### Calculated values of degree of spin polarisation near the Fermi level, maximum zone-centre phonon frequency without LO shift and maximum atomic spin moment for crystals of three elements

For 6 crystals of three elements, the degree of spin polarisation near the Fermi level, maximum zone-centre phonon frequency without LO shift and maximum atomic spin moment were calculated with PBEsol using the unnamed code, and the results are given in the table.

| crystal | structure | degree of spin polarisation (%) | max. phonon at Γ, no LO shift (cm⁻¹) | max. spin moment of an atom (μB) |
|---|---|---|---|---|
| MnRuGe | P6_3/mmc | 9.79 | 276 | 2.62 |
| AlCu2Mo | F-43m | 12.70 | 312 | 0.70 |
| MnFe4Co3 | Im-3m | 18.97 | 327 | 2.57 |
| Ti4Al3Ru | Im-3m | 7.94 | 373 | 0.25 |
| NbRu2N3 | I4/mmm | 15.41 | 625 | 0.27 |
| VPbO3 | P4mm | 99.96 | 823 | 0.67 |

An inverse relation between maximum atomic spin moment and maximum zone-centre phonon frequency without LO shift is seen: the crystals with a larger maximum atomic spin moment mostly show a lower maximum zone-centre phonon frequency without LO shift. An exception to this tendency is provided by VPbO3 and Ti4Al3Ru: VPbO3 has the larger maximum atomic spin moment of the two (0.67 μB against 0.25 μB), yet its maximum zone-centre phonon frequency without LO shift (823 cm⁻¹) is higher than that of Ti4Al3Ru (373 cm⁻¹). Values of the maximum zone-centre phonon frequency without LO shift range from 276 cm⁻¹ for MnRuGe to 823 cm⁻¹ for VPbO3.